For 13 crystals of space group Amm2, the Young's modulus and transverse speed of sound were calculated with SevenNet-0 in SevenNet and are given in the table.

| crystal | Young's modulus (GPa) | transverse speed of sound (km/s) |
|---|---|---|
| Ta2Nb3C2N3 | 328.45 | 3.5 |
| BaSrHfTiO6 | 186.06 | 3.4 |
| Ba2ScTaO6 | 173.32 | 3.2 |
| SrHf2PbO6 | 188.75 | 2.9 |
| BaHf2PbO6 | 192.36 | 2.9 |
| BaSrRu2O6 | 144.75 | 2.9 |
| CaHf2PbO6 | 161.72 | 2.7 |
| MnFeNi9Pt | 159.68 | 2.4 |
| Ca8Bi3SbO2 | 53.81 | 2.1 |
| Zr3HfS8 | 55.05 | 2.0 |
| ZrHf3Se8 | 48.05 | 1.5 |
| MnNi2Pd3Ge3 | 58.27 | 1.5 |
| MnCu4HgGe2Te8 | 31.72 | 1.4 |

Of all entries, Ta2Nb3C2N3 has the highest transverse speed of sound, at 3.5 km/s, and MnCu4HgGe2Te8 the lowest, at 1.4 km/s. Young's modulus and transverse speed of sound tend to rise together in this table. The tendency fails for SrHf2PbO6 and Ba2ScTaO6. Although SrHf2PbO6 has the higher Young's modulus (188.75 GPa against 173.32 GPa), its transverse speed of sound is lower (2.9 km/s against 3.2 km/s). BaHf2PbO6 and BaSrHfTiO6 also break the trend. BaHf2PbO6 has the higher Young's modulus, 192.36 GPa against 186.06 GPa, yet its transverse speed of sound is lower than that of BaSrHfTiO6, 2.9 km/s against 3.4 km/s. Averaged over the 3 crystals that contain manganese, the transverse speed of sound is 1.8 km/s. For the remaining crystals it is 2.7 km/s.